**Data brief: defect formation energy, maximum gap near the Fermi level, outward shift of the neighbours and maximum shift of a host atom of point defects in crystals that contain selenium**

For 14 point defects in crystals that contain selenium, the defect formation energy, maximum gap near the Fermi level, outward shift of the neighbours and maximum shift of a host atom were calculated with PBEsol using Quantum ESPRESSO. The results are tabulated below.

```
crystal,crystal structure,defect,defect formation energy (eV),max. gap near the Fermi level (eV),mean outward shift of neighbours (Å),max. shift of a host atom (Å)
TiHg4GeSe8,C2,"Se vacancy (site 3 of 4), cell of 27 atoms",1.63,1.0,-0.632,1.00
Zn6Te5Se,P31m,"Te vacancy (site 1 of 2), cell of 35 atoms",3.10,1.0,-0.354,0.75
BaCu2Se2,I4/mmm,"Se vacancy, cell of 24 atoms",2.57,0.5,-0.313,0.32
CdSe,wurtzite,"Se vacancy, cell of 35 atoms",1.51,1.1,-0.310,0.75
Cd2SeS,P-4m2,"S vacancy, cell of 31 atoms",2.75,1.4,-0.270,0.62
Cd3Se2S,Cm,"S vacancy (site 2 of 2), cell of 23 atoms",2.71,1.1,-0.203,0.84
ZnIn2Se4,I-4,"Zn-on-In antisite (site 1 of 2), cell of 35 atoms",0.87,0.9,-0.142,0.15
NbCu3Se2S2,Cmm2,"Nb vacancy, cell of 31 atoms",5.45,0.9,-0.133,0.21
Cd4Se3S,P-43m,"S-on-Se antisite, cell of 32 atoms",-0.13,0.6,-0.087,0.09
Pb3SeS2,I4/mmm,"S vacancy, cell of 29 atoms",2.20,0.2,-0.077,0.39
Pb4Te2SeS,Pmm2,"S-on-Se antisite, cell of 32 atoms",0.03,0.2,-0.051,0.07
Rb4TiSe4,P-43m,"Rb vacancy, cell of 35 atoms",2.91,2.1,-0.006,0.34
Bi2SeO2,I4/mmm,"Se vacancy, cell of 24 atoms",2.62,0.5,0.011,0.04
Pb6Te2Se3S,Pm,"S-on-Pb antisite (site 2 of 6), cell of 24 atoms",2.08,0.4,0.080,0.25
```

- Of all entries, the S-on-Pb antisite in Pb6Te2Se3S gave the largest outward shift of the neighbours (0.080 Å) and the Se vacancy in TiHg4GeSe8 the smallest (-0.632 Å).
- Where the outward shift of the neighbours was larger, the maximum shift of a host atom was usually smaller.
- An exception appeared between the Rb vacancy in Rb4TiSe4 and the Zn-on-In antisite in ZnIn2Se4. The outward shift of the neighbours was -0.006 Å for the Rb vacancy in Rb4TiSe4 and -0.142 Å for the Zn-on-In antisite in ZnIn2Se4, but the maximum shift of a host atom was 0.34 Å and 0.15 Å, so the maximum shift of a host atom of the Rb vacancy in Rb4TiSe4 was larger.
- The 3 crystals that contain lead had a mean outward shift of the neighbours of -0.016 Å. The others had a mean of -0.222 Å.

Defect energies were given for neutral defects, with atoms exchanged against the pure elements.